The table below lists the distance to the site's neighbours and maximum gap near the Fermi level of 13 point defects in crystals that contain indium, calculated with PBE in the unnamed code.

```
crystal      crystal structure                             defect  mean distance to neighbours (Å)  max. gap near the Fermi level (eV)
Ga3InSe4                     –  Ge-doped, sheet, cell of 32 atoms                           2.5365                                1.38
InP                   wurtzite         Cd-doped, cell of 36 atoms                           2.5752                                0.50
LiInTl2F6                Fm-3m         Ge-doped, cell of 40 atoms                           1.8421                                3.93
AlInP2                    P3m1         Sn-doped, cell of 32 atoms                           2.6191                                0.39
AlInO3                     R3c         Ge-doped, cell of 40 atoms                           1.9560                                2.01
Al2Ga3InN6                  Cm          S-doped, cell of 36 atoms                           2.2840                                1.44
Al3GaInAs5                 R3m         Zn-doped, cell of 40 atoms                           2.4605                                0.45
Al2In3N5                   R3m         Ti-doped, cell of 40 atoms                           1.9503                                0.31
Ga4In3As2P5                 Cm                           11.1% Sn                           2.6123                                0.40
Al2In5AsP6                Imm2                             20% Sn                           2.5930                                0.26
InBO3                     R-3c         Si-doped, cell of 40 atoms                           1.6008                                2.15
Al2GaInSb4               P-4m2                           3.12% Ge                           2.5768                                0.27
ScAl2In3N6                P31m         Mg-doped, cell of 36 atoms                           2.0836                                1.46
```

Taken as a whole, the table shows a tendency for the distance to the site's neighbours to be smaller in crystals whose maximum gap near the Fermi level is larger. Ge-doped Ga3InSe4 goes against this trend. Its maximum gap near the Fermi level is larger than that of Ti-doped Al2In3N5, 1.38 eV against 0.31 eV. Yet its distance to the site's neighbours is larger, 2.5365 Å against 1.9503 Å. Among the 4 crystals that contain phosphorus, the distance to the site's neighbours averages 2.5999 Å, while the others average 2.1434 Å.